Calculations with PBE in VASP provided the formation energy and density of the 12 crystals that contain indium in the table.

```
crystal       structure  formation energy (eV/atom)  density (g/cm³)
Y2Sc3InN6            Cm                       -1.43              5.5
Al2InBP4             Pm                       -0.27              3.2
In4SbAsP2         P-4m2                       -0.17              5.0
GaIn2             P-62m                        0.04              6.7
In3Pd8Sb          P-6m2                       -0.46             10.6
Li2VInO4           P2/m                       -1.92              4.9
Ga2InSbAs2           Cm                       -0.24              5.3
InH3          ReO3 type                        0.33              3.4
Li2AlInW4O16         C2                       -2.21              7.0
Al3InAs2P2         Fmm2                       -0.47              3.6
In3SbP2              Cc                       -0.17              5.0
ScAl3In2N6           Cm                       -0.87              4.7
```

No clear relation between the density and the formation energy is apparent in this table.